### Data on crystals that contain tellurium: formation energies

The values in this table are calculated formation energies for 8 crystals that contain tellurium, obtained with r2SCAN+D3(BJ) as implemented in GPAW. Mean atomic masses come from the formulas, not from the calculations.

| crystal | structure | formation energy (eV/atom) | mean atomic mass (u) |
|---|---|---|---|
| TaNb3TeS7 | Cm | −1.19 | 67.64 |
| Ti2Te3Se3 | Pm | −0.77 | 89.43 |
| GaIn3TeSeS2 | P3m1 | −0.65 | 85.61 |
| Ga4TeSe3 | Cm | −0.61 | 80.43 |
| In2TeSe | Pmn2_1 | −0.55 | 109.05 |
| Pt8Te7Se | R3m | −0.38 | 158.30 |
| Ga2Tl2TeSe3 | P3m1 | −0.38 | 114.09 |
| Bi2Sb4Te8Se | Cm | −0.19 | 133.65 |

Where the formation energy is higher, the mean atomic mass is mostly higher too. Ga4TeSe3 and Ti2Te3Se3 go against this tendency. The formation energy of Ga4TeSe3 is higher (−0.61 eV/atom against −0.77 eV/atom), yet its mean atomic mass is lower: 80.43 u against 89.43 u. At −0.19 eV/atom, the formation energy of Bi2Sb4Te8Se is the highest in the table. The lowest is that of TaNb3TeS7, at −1.19 eV/atom.